### Table of Poisson's ratio, bulk modulus, formation energy and transverse speed of sound for crystals that contain oxygen

The table lists Poisson's ratio, bulk modulus, formation energy and transverse speed of sound for 9 crystals that contain oxygen, calculated with r2SCAN in the unnamed plane-wave code.

```
crystal            Poisson's ratio  bulk modulus (GPa)  formation energy (eV/atom)  transverse speed of sound (km/s)
Li2TaNbO6 (R-3)             0.2193               154.2                       −2.85                             4.206
KLaZr2O6 (P4/mmm)           0.2754               169.1                       −3.48                             4.077
Hf2GeSnO8 (Immm)            0.2910               223.5                       −2.75                             3.674
ZrO2 (P4_2/nmc)             0.3336               189.7                       −3.72                             3.433
Ga2InCuO4 (P-6m2)           0.3039               162.8                       −1.58                             3.303
MgCo2O4 (Pmmn)              0.3571               176.3                       −1.77                             3.284
Zn3CdO4 (Pm-3m)             0.3339               177.5                       −1.36                             3.030
Mg2Zn3CdO6 (R3)             0.3634               130.8                       −1.96                             2.793
Zn2SeO (P-4m2)              0.3413                96.2                       −1.11                             2.443
```

Where the Poisson's ratio is higher, the transverse speed of sound is usually lower. An exception: ZrO2 has the higher Poisson's ratio (0.3336 against 0.3039 for Ga2InCuO4) but a higher transverse speed of sound (3.433 km/s against 3.303 km/s).